# Calculated densities of states near the Fermi level for crystals of four elements

Let's look at 10 crystals of four elements. We use VASP with revTPSS to calculate their densities of states near the Fermi level, and the table sums them up. Before these calculations, we relax the crystal structures with a different method, PBEsol. We don't compute the mean atomic mass. It follows directly from the chemical formula.

\begin{tabular}{lrrr}
\hline
crystal & structure & DOS within 0.2 eV of the Fermi level (states/eV per atom) & mean atomic mass (u) \\
\hline
NiPt3Si2Ge2 & Pm & 0.269 & 105.7 \\
LiCu4Bi2P & P4/mmm & 0.306 & 88.8 \\
Zr2HfWSi4 & Pm & 0.488 & 82.1 \\
HfTa2Nb2N5 & I4mm & 0.351 & 79.6 \\
TiCo3Rh3Mo & P-4m2 & 0.686 & 78.7 \\
In4AsPN2 & Pm & 0.152 & 74.1 \\
ZrHf2Ti2N5 & Imm2 & 0.342 & 61.4 \\
V2CoNiSi2 & P-4m2 & 0.876 & 45.9 \\
Ti2NbVSi4 & Pmmm & 0.582 & 44.0 \\
Li4HgGeO4 & C2/m & 0.159 & 36.5 \\
\hline
\end{tabular}

Knowing the density of states near the Fermi level of a crystal here tells us little about its mean atomic mass.